This table gives lattice parameter a, density and minimum direct gap for 11 crystals of space group P3m1 that contain sulfur. Calculations done in VASP 6.6.1 at the PBEsol+U level. The mean atomic mass column comes from the formula, not from the calculations.

| crystal | a (Å) | density (g/cm³) | minimum direct gap (eV) | mean atomic mass (u) |
|---|---|---|---|---|
| Mg2SeS | 4.101 | 2.73 | 2.52 | 39.9 |
| Mg3Zn3SeS5 | 3.902 | 3.33 | 2.08 | 42.4 |
| Zn5CdS6 | 3.782 | 4.52 | 1.83 | 52.6 |
| Zn5HgS6 | 3.784 | 5.13 | 1.12 | 60.0 |
| Zn5PbS6 | 3.773 | 4.95 | 1.03 | 60.5 |
| ZnCdSeS | 4.000 | 5.16 | 0.67 | 72.2 |
| MgCd3Se2S2 | 4.196 | 4.66 | 1.03 | 72.9 |
| MgPbS2 | 4.082 | 4.42 | 1.54 | 73.9 |
| ZnPbS2 | 3.835 | 5.62 | 1.27 | 84.2 |
| Cd3SnSe2S2 | 4.206 | 4.98 | 0.86 | 84.8 |
| HgPbS2 | 4.191 | 6.62 | 0.84 | 118.0 |

- Most crystals here follow one pattern. The higher the density, the smaller the minimum direct gap. A few break it.
- One case that does not fit: ZnPbS2 against Cd3SnSe2S2. The density of ZnPbS2 is higher (5.62 g/cm³ against 4.98 g/cm³). Its minimum direct gap is larger (1.27 eV against 0.86 eV).
- Mean minimum direct gap for the 4 crystals that contain magnesium: 1.79 eV. For the rest: 1.09 eV.